For each of 13 crystals of space group C2/m, the file records the formation energy and minimum direct gap as calculated with PBEsol using VASP.

| crystal | formation energy (eV/atom) | minimum direct gap (eV) |
|---|---|---|
| Sc5B2N7 | −1.27 | 0.9 |
| HfGa4O8 | −2.34 | 2.9 |
| LiScZr2O6 | −3.16 | 3.5 |
| LaYO3 | −3.56 | 4.1 |
| HfSi2Ge4SnO16 | −2.19 | 2.1 |
| AgPS3 | −0.18 | 1.6 |
| K4NiPdAs4 | −0.45 | 0.3 |
| RbCu3S2 | −0.50 | 0.5 |
| Li2MgGeO4 | −2.23 | 3.5 |
| LaLuSe3 | −1.78 | 1.0 |
| SnCS4 | 0.10 | 1.0 |
| Al6GaInN8 | −0.96 | 3.1 |
| Pb7TeSe6 | −0.51 | 0.2 |

There is a broad tendency for a higher formation energy to go with a smaller minimum direct gap. SnCS4 and Pb7TeSe6 go against this tendency. The formation energy of SnCS4 is higher (0.10 eV/atom compared with −0.51 eV/atom), but its minimum direct gap, at 1.0 eV, is larger than the 0.2 eV of Pb7TeSe6. SnCS4 has the highest formation energy of all entries, at 0.10 eV/atom. At the other end is LaYO3, with −3.56 eV/atom. Of the crystals in the table, 5 contain oxygen. Their mean formation energy is −2.70 eV/atom, whereas the others average −0.69 eV/atom. Whether each of these crystals can be made is not shown by the calculations, and some of them exist only on paper.